Calculated values of Fermi velocity, volume per atom and density are reported here for 17 crystals of two elements. All calculations used PBEsol as implemented in VASP.

| crystal | structure | mean Fermi velocity (×10⁵ m/s) | volume per atom (Å³) | density (g/cm³) |
|---|---|---|---|---|
| LiPb | P4/mmm | 13.363 | 21.63 | 8.2 |
| CuGe2 | I4/mmm | 9.642 | 15.94 | 7.2 |
| Al3Pt | Cmmm | 7.668 | 14.94 | 7.7 |
| YIn3 | Cu3Au type | 7.249 | 23.82 | 7.6 |
| IrMo | R-3m | 6.374 | 14.62 | 16.4 |
| Al3Ir | R-3m | 6.329 | 15.10 | 7.5 |
| In2Ni | P-3m1 | 6.213 | 18.82 | 8.5 |
| RuRe | P-3m1 | 5.729 | 13.95 | 17.1 |
| CuMo | P4/mmm | 5.670 | 13.38 | 9.9 |
| MnCu3 | Cmmm | 4.335 | 11.84 | 8.6 |
| CoIr2 | Immm | 4.027 | 12.82 | 19.1 |
| VCr2 | CdI2 type | 3.636 | 12.04 | 7.1 |
| MnMo | CsCl type | 3.371 | 12.89 | 9.7 |
| AlFe | CsCl type | 3.205 | 11.53 | 6.0 |
| MnFe | CsCl type | 3.124 | 10.65 | 8.6 |
| Fe3Ni | Cmmm | 2.866 | 10.86 | 8.6 |
| ZrC | R-3m | 2.036 | 16.45 | 5.2 |

Crystals with a larger volume per atom tend to have a higher Fermi velocity as well. ZrC and MnCu3 do not follow this tendency. ZrC has the larger volume per atom (16.45 Å³ against 11.84 Å³), but its Fermi velocity is lower (2.036 ×10⁵ m/s against 4.335 ×10⁵ m/s). Averaged over the 3 entries that contain iron, the Fermi velocity is 3.065 ×10⁵ m/s, compared with 6.117 ×10⁵ m/s for the rest. The highest Fermi velocity in the table belongs to LiPb (13.363 ×10⁵ m/s), the lowest to ZrC (2.036 ×10⁵ m/s).